Results for crystals of space group P3m1 that contain sulfur: minimum optical phonon frequency, longitudinal speed of sound, elastic constant C13 and elastic constant C11

This table covers 15 crystals of space group P3m1 that contain sulfur. Their minimum optical phonon frequency, longitudinal speed of sound, elastic constant C13 and elastic constant C11 come from PBE calculations run in VASP.

| crystal | min. optical phonon at Γ (cm⁻¹) | longitudinal speed of sound (km/s) | C13 (GPa) | C11 (GPa) |
|---|---|---|---|---|
| Hg4Te2SeS | 15 | 2.7 | 25.49 | 54 |
| Mg2ZnTe2S | 34 | 3.9 | 26.86 | 55 |
| Mg4Te2SeS | 32 | 4.2 | 28.54 | 60 |
| MgCd3Te2S2 | 25 | 3.6 | 29.09 | 62 |
| Hg3TeS2 | 18 | 2.9 | 30.04 | 65 |
| Zn2HgTe2S | 24 | 3.3 | 28.39 | 65 |
| Cd2SnSeS2 | 36 | 3.0 | 12.14 | 67 |
| Cd2Hg2SeS3 | 23 | 3.4 | 33.63 | 71 |
| Cd3SeS2 | 31 | 3.9 | 34.55 | 77 |
| Mg3HgS4 | 34 | 4.7 | 38.38 | 81 |
| Zn4Te2SeS | 32 | 4.0 | 28.76 | 83 |
| Mg3Zn2CdS6 | 31 | 5.3 | 37.64 | 94 |
| ZnBeCdS3 | 49 | 5.2 | 42.31 | 100 |
| Zn5CdSe2S4 | 34 | 4.7 | 37.11 | 100 |
| MnZnSO | 77 | 5.4 | 55.85 | 132 |

In most pairs, the crystal with the higher minimum optical phonon frequency also has the higher longitudinal speed of sound. The tendency fails for Cd2SnSeS2 and Mg3Zn2CdS6. Although Cd2SnSeS2 has the higher minimum optical phonon frequency, 36 cm⁻¹ against 31 cm⁻¹, its longitudinal speed of sound of 3.0 km/s is lower than the 5.3 km/s of Mg3Zn2CdS6. These calculations say nothing about whether each crystal can be made, and some of them exist only on paper.